Minimum direct gap and interlayer binding energy in a set of sheets that contain gallium

This table collects calculated minimum direct gap and interlayer binding energy for 7 sheets that contain gallium, obtained with PBE+D3(BJ) in Quantum ESPRESSO 7.5.

| crystal | form | minimum direct gap (eV) | binding energy of the two layers (J/m²) |
|---|---|---|---|
| Ga2SeS | turned 180°, S over a hollow | 1.76 | 0.2944 |
| GaTe | parallel, Te over Ga | 1.29 | 0.3051 |
| GaInSeS | turned 180°, Se over a hollow | 1.14 | 0.2955 |
| GaInSe2 | turned 180°, Se over a hollow | 1.05 | 0.3060 |
| GaInS2 | turned 180°, S over In | 1.48 | 0.2850 |
| GaSe | turned 180°, Se over a hollow | 1.49 | 0.3007 |
| GaInTeSe | parallel, Se over Ga | 1.12 | 0.3094 |

As a tendency, the interlayer binding energy decreases as the minimum direct gap increases, so crystals with a larger minimum direct gap mostly show a lower interlayer binding energy. Compared with GaInS2, Ga2SeS has a larger minimum direct gap (1.76 eV against 1.48 eV) but a higher interlayer binding energy (0.2944 J/m² against 0.2850 J/m²), which runs against the trend.